Values of change in volume per atom and maximum atomic spin moment for hafnium-doped crystals that contain oxygen

Listed here are the change in volume per atom and maximum atomic spin moment of 11 hafnium-doped crystals that contain oxygen. Each value was computed with r2SCAN in the unnamed code.

```
crystal	crystal structure	defect	change in volume (%)	max. spin moment of an atom (μB)
Ba3Nb2O8	R-3m	Hf-doped, cell of 26 atoms	1.01	0.250
BiVO4	I4_1/a	Hf-doped, cell of 24 atoms	-4.89	0.678
Sr3V2O8	R-3m	Hf-doped, cell of 26 atoms	3.79	0.242
Ba3V2O8	R-3m	Hf-doped, cell of 26 atoms	2.82	0.391
TiNbO4	I-4m2	Hf-doped, cell of 30 atoms	2.36	0.486
LaVO4	P2_1/c	Hf-doped, cell of 24 atoms	3.21	0.664
TaBiO4	P-1	Hf-doped, cell of 24 atoms	-0.67	0.210
K3TaO8	I-42m	Hf-doped, cell of 48 atoms	0.93	0.097
ScVO4	I4_1/amd	Hf-doped, cell of 48 atoms	2.03	0.131
LiNbO3	R3c	Hf-doped, cell of 40 atoms	3.08	0.261
LaNiO3	R-3c	Hf-doped, cell of 40 atoms	0.02	1.323
```

At 1.323 μB, the maximum atomic spin moment of Hf-doped LaNiO3 is the largest here. The maximum atomic spin moment of Hf-doped K3TaO8, 0.097 μB, is the smallest. In this table, the maximum atomic spin moment does not clearly track the change in volume per atom.